For 17 point defects in crystals that contain mercury, the change in volume per atom and distance to the site's neighbours were calculated with r2SCAN using the unnamed plane-wave code, and the results are gathered in the following table.

| crystal | crystal structure | defect | change in volume (%) | mean distance to neighbours (Å) |
|---|---|---|---|---|
| Cu2HgSnTe4 | I-42m | 10% Pb | 3.6 | 3.11 |
| Hg2TeS | P-4m2 | 12.5% Br, −0.5% biaxial strain in the (001) plane | 2.1 | 3.11 |
| HgS | zinc blende | 3.7% Pb | 1.2 | 2.78 |
| Ag2HgSnSe2S2 | C2 | Te-doped, cell of 32 atoms | 1.1 | 2.79 |
| Cu2HgSnS4 | I-42m | Sb-doped, cell of 32 atoms | 0.8 | 2.55 |
| MgZn2Hg2Te5 | I-4m2 | Al-doped, cell of 50 atoms | 0.3 | 2.66 |
| Cu2HgGeS4 | Pmn2_1 | P-doped, cell of 32 atoms | 0.2 | 2.29 |
| Cd5HgS6 | P3m1 | P-doped, cell of 36 atoms | 0.1 | 2.51 |
| MgCdHgTe3 | P3m1 | Sb-doped, cell of 48 atoms | 0.0 | 2.78 |
| CuAgHgSiSe4 | I-4 | Cd-doped, cell of 32 atoms | -0.1 | 2.69 |
| Cd2HgTe2Se | Imm2 | Sb-doped, cell of 30 atoms | -0.2 | 2.73 |
| MnHgO3 | cubic perovskite | 25% Ag | -0.6 | 2.69 |
| Cu2HgSiTe4 | I-42m | Au-doped, cell of 40 atoms | -0.9 | 2.73 |
| Cd3Hg3Te4Se2 | Cm | Au-doped, cell of 24 atoms | -1.5 | 2.71 |
| GaCuHg2S4 | I-4 | 25% Ag | -1.5 | 2.53 |
| Ti4HgPbC2 | P-6m2 | Ge-doped, cell of 32 atoms | -1.8 | 3.04 |
| InHg | R-3m | 4% Si, +2.4% biaxial strain in the (0001) plane | -2.0 | 2.83 |

The change in volume per atom offers little guidance as to the distance to the site's neighbours here, since the two show no clear connection across the table.